Comparison of films that contain antimony by band gap, density of states near the Fermi level and mean nearest-neighbour distance

The table below lists the band gap, density of states near the Fermi level and mean nearest-neighbour distance of 10 films that contain antimony. All values were calculated with PBE in VASP.

\begin{tabular}{lrrrrr}
\hline
crystal & crystal structure & film & band gap (eV) & DOS within 0.2 eV of the Fermi level (states/eV per atom) & mean nearest-neighbour distance (Å) \\
\hline
Ni2Sb3As(100) & – & 10 Å, As at the surface & 0.00 & 0.33 & 2.432 \\
AlSb(100) & I-4m2 & 13.7 Å & 0.00 & 0.41 & 2.803 \\
Cu4SbAs(001) & – & 12 Å, As at the surface & 0.00 & 0.45 & 2.562 \\
Ni3Sn2Sb2(001) & C2/m & 10.4 Å & 0.00 & 0.54 & 2.557 \\
NiSb2(010) & Pnnm & 12.7 Å & 0.00 & 0.55 & 2.527 \\
PtSb(11-20) & NiAs type & 6.3 Å & 0.00 & 0.59 & 2.688 \\
Mg2Sb3(11-20) & P-3m1 & 4.8 Å & 0.00 & 0.64 & 2.848 \\
Ba4Al2BiSb(010) & – & 10 Å, Bi at the surface & 0.00 & 0.91 & 3.171 \\
Ba2AlSb(010) & – & 10 Å, Sb at the surface & 0.00 & 0.93 & 3.162 \\
La4BiSb(100) & I4mm & 4.7 Å & 0.00 & 2.04 & 3.247 \\
\hline
\end{tabular}

By and large, the mean nearest-neighbour distance and the density of states near the Fermi level rise together here: where the mean nearest-neighbour distance is larger, the density of states near the Fermi level is usually higher too. There are exceptions, AlSb(100) among them. Its mean nearest-neighbour distance (2.803 Å) is larger than that of NiSb2(010) (2.527 Å), while its density of states near the Fermi level (0.41 states/eV per atom) is lower than that of NiSb2(010) (0.55 states/eV per atom). The mean nearest-neighbour distance spans a range from 2.432 Å for Ni2Sb3As(100) up to 3.247 Å for La4BiSb(100), which mark the smallest and largest values in the set.